# Calculated surface energy and mean nearest-neighbour distance of films that contain palladium

The table below lists the surface energy and mean nearest-neighbour distance of 11 films that contain palladium, as calculated with MACE-MPA-0 in MACE.

| crystal | crystal structure | film | surface energy (J/m²) | mean nearest-neighbour distance (Å) |
|---|---|---|---|---|
| Ta8Pd(100) | I4/mmm | 4.8 Å | 2.8 | 2.749 |
| MgPd(110) | CsCl type | 9.0 Å | 1.1 | 2.716 |
| PdPtBiSb(11-20) | P3m1 | 8.5 Å | 0.6 | 2.694 |
| LiPd2Sb(110) | Heusler | 6.8 Å | 0.7 | 2.644 |
| PdRu3(111) | Cu3Au type | 4.4 Å | 1.9 | 2.591 |
| Al2Ga2PdGe(11-20) | R3m | 6.4 Å | 0.7 | 2.558 |
| PdSi(001) | P2_13 | 9.7 Å | 0.7 | 2.481 |
| Pd2Si(10-10) | P-62m | 22.6 Å | 1.4 | 2.460 |
| PdPtSi2(100) | Pmn2_1 | 3.6 Å | 1.1 | 2.416 |
| Ni2Pd3PtSi3(010) | Amm2 | 10.6 Å | 1.7 | 2.352 |
| Ba2PdO3(001) | Immm | 19.8 Å | 0.5 | 2.281 |

Of the crystals in the table, Ta8Pd(100) has the highest surface energy, at 2.8 J/m², and Ba2PdO3(001) the lowest, at 0.5 J/m². For these crystals, knowing the surface energy tells us little about the mean nearest-neighbour distance.